We calculate the Poisson's ratio, band gap and lattice parameter a of 10 crystals with the spinel structure that contain oxygen with r2SCAN in the unnamed code and collect the values in the table below.

| crystal | Poisson's ratio | band gap (eV) | a (Å) |
|---|---|---|---|
| ZnIn2O4 | 0.3197 | 1.9 | 8.926 |
| Mg2SnO4 | 0.2996 | 2.7 | 8.572 |
| ZnGa2O4 | 0.3073 | 3.2 | 8.328 |
| Cd2SnO4 | 0.3734 | 0.8 | 9.192 |
| Sc2ZnO4 | 0.2909 | 3.7 | 8.727 |
| MgIn2O4 | 0.3080 | 2.6 | 8.945 |
| ZnAl2O4 | 0.2800 | 4.8 | 8.079 |
| MgCo2O4 | 0.3283 | 1.8 | 8.081 |
| Zn2SnO4 | 0.3602 | 1.1 | 8.639 |
| MgRh2O4 | 0.3613 | 1.6 | 8.548 |

The Poisson's ratio and the band gap largely move in opposite directions. ZnGa2O4 breaks the pattern relative to Mg2SnO4. Its Poisson's ratio is higher (0.3073 against 0.2996), and still its band gap is larger (3.2 eV against 2.7 eV). The 3 crystals that contain tin have a mean Poisson's ratio of 0.3444, the others one of 0.3136.